### Computed values of minimum direct gaps for crystals of space group P4/nmm

I used FLEUR with PBEsol to calculate the minimum direct gaps of 15 crystals of space group P4/nmm. The table collects the results. Before the calculations, the crystal structures had been relaxed with PBE. The mean atomic mass is listed for reference and follows from the formula alone.

```
crystal  minimum direct gap (eV)  mean atomic mass (u)
CaClF                       5.55                    32
BaClF                       5.28                    64
YClO                        4.99                    47
SrBrF                       4.78                    62
LaOF                        4.67                    58
LaClO                       3.98                    63
CaHCl                       3.76                    26
BaHCl                       3.31                    58
CsNaTe                      1.34                    94
LiBeAs                      1.27                    30
SrAgSeF                     0.92                    73
GaInN2                      0.77                    53
ScInN2                      0.57                    47
WO3                         0.55                    58
NaAgTe                      0.33                    86
```

The minimum direct gap ranges from 0.33 eV for NaAgTe to 5.55 eV for CaClF. I see no clear relation between the mean atomic mass and the minimum direct gap in this table. For the crystals that contain chlorine, 6 in all, the minimum direct gap averages 4.48 eV, while the others average 1.69 eV.